Surface energy, work function, band gap and mean nearest-neighbour distance across films that contain lead

For 9 films that contain lead, the surface energy, work function, band gap and mean nearest-neighbour distance below were calculated with PBEsol in VASP.

```json
[
  {"crystal": "NbCoPb(110)", "crystal structure": "half-Heusler", "film": "6.3 Å", "surface energy (J/m²)": 2.05, "work function (eV)": 4.3, "band gap (eV)": 0.000, "mean nearest-neighbour distance (Å)": 2.507},
  {"crystal": "RhPb(10-10)", "crystal structure": "P6/mmm", "film": "6.5 Å", "surface energy (J/m²)": 1.27, "work function (eV)": 4.1, "band gap (eV)": 0.000, "mean nearest-neighbour distance (Å)": 2.718},
  {"crystal": "PtPb4(001)", "crystal structure": "Ccce", "film": "13.4 Å", "surface energy (J/m²)": 0.64, "work function (eV)": 3.9, "band gap (eV)": 0.000, "mean nearest-neighbour distance (Å)": 2.793},
  {"crystal": "PdPb2(101)", "crystal structure": "I4/mcm", "film": "8.9 Å", "surface energy (J/m²)": 0.65, "work function (eV)": 4.0, "band gap (eV)": 0.000, "mean nearest-neighbour distance (Å)": 2.831},
  {"crystal": "LiPb(110)", "crystal structure": "CsCl type", "film": "14.9 Å", "surface energy (J/m²)": 0.55, "work function (eV)": 3.6, "band gap (eV)": 0.000, "mean nearest-neighbour distance (Å)": 3.029},
  {"crystal": "Pb3TeSe2(001)", "crystal structure": "Immm", "film": "6.6 Å", "surface energy (J/m²)": 0.62, "work function (eV)": 4.2, "band gap (eV)": 0.000, "mean nearest-neighbour distance (Å)": 3.054},
  {"crystal": "Mg10CdPb(10-10)", "crystal structure": "P-62m", "film": "14.3 Å", "surface energy (J/m²)": 0.77, "work function (eV)": 3.5, "band gap (eV)": 0.000, "mean nearest-neighbour distance (Å)": 3.075},
  {"crystal": "PbTe(110)", "crystal structure": "rock salt", "film": "6.8 Å", "surface energy (J/m²)": 0.51, "work function (eV)": 4.5, "band gap (eV)": 0.000, "mean nearest-neighbour distance (Å)": 3.141},
  {"crystal": "Pb5Sb(10-10)", "crystal structure": "R32", "film": "3.4 Å", "surface energy (J/m²)": 0.49, "work function (eV)": 4.0, "band gap (eV)": 0.000, "mean nearest-neighbour distance (Å)": 3.203}
]
```

The largest mean nearest-neighbour distance belongs to Pb5Sb(10-10), the smallest to NbCoPb(110). Crystals with a higher surface energy mostly have a smaller mean nearest-neighbour distance. One exception: Mg10CdPb(10-10) has a higher surface energy than PtPb4(001) (0.77 J/m² against 0.64 J/m²), while its mean nearest-neighbour distance is larger (3.075 Å against 2.793 Å).